Calculated ionisation energy, minimum direct gap and electron affinity of 15 films with (110) faces are given below. Method: HSE06@PBE. Program: GPAW. Geometry relaxation was done separately, with PBE.

```
crystal	crystal structure	film	ionisation energy (eV)	minimum direct gap (eV)	electron affinity (eV)
BN(110)	zinc blende	16.7 Å	7.625	4.57	3.619
SiS2(110)	I-42d	14.0 Å	7.541	3.63	3.942
NaCl(110)	rock salt	8.0 Å	7.389	5.59	1.803
ZrHfO4(110)	I4_1/a	3.6 Å	7.387	5.67	1.812
BaCl2(110)	–	10 Å, Ba at the surface	7.234	6.03	1.203
ZnS(110)	zinc blende	5.8 Å	6.874	3.53	3.346
CdS(110)	–	15 Å, S at the surface	6.642	2.25	4.393
ZnBeSe2(110)	I-42d	9.7 Å	6.468	3.50	3.105
CdSe(110)	zinc blende	11.0 Å	6.238	1.91	4.328
ZnTe(110)	zinc blende	19.7 Å	5.650	2.19	3.457
CsI(110)	CsCl type	16.5 Å	5.608	4.24	1.372
Na2Te(110)	antifluorite	15.5 Å	5.206	2.78	2.462
PbTe(110)	rock salt	13.9 Å	5.059	1.33	3.778
Li5Zn7In2P7(110)	–	14 Å, In at the surface	4.240	1.44	2.858
K3GaP2(110)	C2/c	14.6 Å	3.940	1.84	2.167
```

The table shows a tendency toward a higher ionisation energy in crystals with a larger minimum direct gap. The tendency does not hold for CsI(110) and CdS(110). Although the minimum direct gap of CsI(110) (4.24 eV) is larger than that of CdS(110) (2.25 eV), its ionisation energy (5.608 eV) is lower than that of CdS(110) (6.642 eV).